Computed minimum optical phonon frequency and formation energy for crystals of two elements

Below are calculated values for 10 crystals of two elements. The table gives the minimum optical phonon frequency and formation energy, computed with HSE06 in the unnamed plane-wave code.

| crystal | structure | min. optical phonon at Γ (cm⁻¹) | formation energy (eV/atom) |
|---|---|---|---|
| Re3Ge | Pm-3n | -71.30 | 0.491 |
| AlHg2 | I4/mmm | 26.32 | 0.142 |
| Al3Rh | P6_3/mmc | 88.67 | -0.803 |
| V7Cu | I4/mmm | 92.59 | 0.063 |
| Na3N | ReO3 type | 103.60 | 0.333 |
| Nb4Al3 | P6/mmm | 112.04 | -0.352 |
| Nb2V | I4/mmm | 153.94 | 0.052 |
| Al3Rh2 | P-3m1 | 169.66 | -1.011 |
| VS | NiAs type | 180.15 | -0.982 |
| Sc4O | Pm-3m | 203.07 | -1.087 |

As a tendency, the formation energy is lower in crystals whose minimum optical phonon frequency is higher. Na3N and Al3Rh go against this. Na3N has a higher minimum optical phonon frequency (103.60 cm⁻¹ against 88.67 cm⁻¹), yet its formation energy is higher (0.333 eV/atom against -0.803 eV/atom). In the table of phonon frequencies, a negative value stands for an imaginary frequency. An imaginary frequency means that the structure is not stable in this form.